MACE was used to calculate volume per atom and elastic constant C13 at the MACE-MPA-0 level for 18 crystals that contain zinc, and the table reports the values obtained.

| crystal | structure | volume per atom (Å³) | C13 (GPa) |
|---|---|---|---|
| Mg2ZnHgO4 | P4mm | 11.8 | 93.22 |
| Zn2CuO3 | P6_3mc | 12.2 | 95.32 |
| ZnCd4O5 | I4/m | 12.9 | 99.00 |
| Zn2CdO3 | P6_3mc | 13.8 | 85.59 |
| MgZnHgO3 | P3m1 | 14.1 | 64.16 |
| LiZnGe | P6_3mc | 16.7 | 38.69 |
| ZnNiPCl | I-4m2 | 17.1 | 51.24 |
| Hf4ZnPbC2 | P-6m2 | 17.2 | 68.68 |
| ZnInCdNi | P4mm | 17.3 | 70.79 |
| ZnSiS3 | R3c | 17.4 | 15.21 |
| Li2ZnSnS4 | I-4 | 21.8 | 32.29 |
| Zn2SeS | P-4m2 | 21.9 | 51.20 |
| Zn5Hg3S8 | P3m1 | 22.6 | 38.88 |
| Zn4TeSe2S | I-42m | 24.2 | 45.26 |
| Zn3Cd2Se4S | R3m | 25.5 | 31.13 |
| ZnHg4S5 | R3m | 25.7 | 34.82 |
| ZnHg3Se2S2 | P3m1 | 27.1 | 31.13 |
| Ba3ZnP2Te | P4/mmm | 37.0 | 11.99 |

Volume per atom ranges from 11.8 Å³ for Mg2ZnHgO4 to 37.0 Å³ for Ba3ZnP2Te. On the whole, volume per atom decreases as elastic constant C13 increases. Entries with a higher elastic constant C13 mostly show a smaller volume per atom. The tendency does not hold for Zn4TeSe2S compared with ZnSiS3. Although the elastic constant C13 of Zn4TeSe2S is higher (45.26 GPa against 15.21 GPa), its volume per atom, 24.2 Å³, is larger than the 17.4 Å³ of ZnSiS3. The comparison of ZnInCdNi with LiZnGe gives a further deviation. Although the elastic constant C13 of ZnInCdNi is higher (70.79 GPa against 38.69 GPa), the volume per atom of ZnInCdNi is larger (17.3 Å³ against 16.7 Å³). For the subset of 5 crystals that contain oxygen, the average volume per atom is 13.0 Å³. The complementary subset averages 22.4 Å³.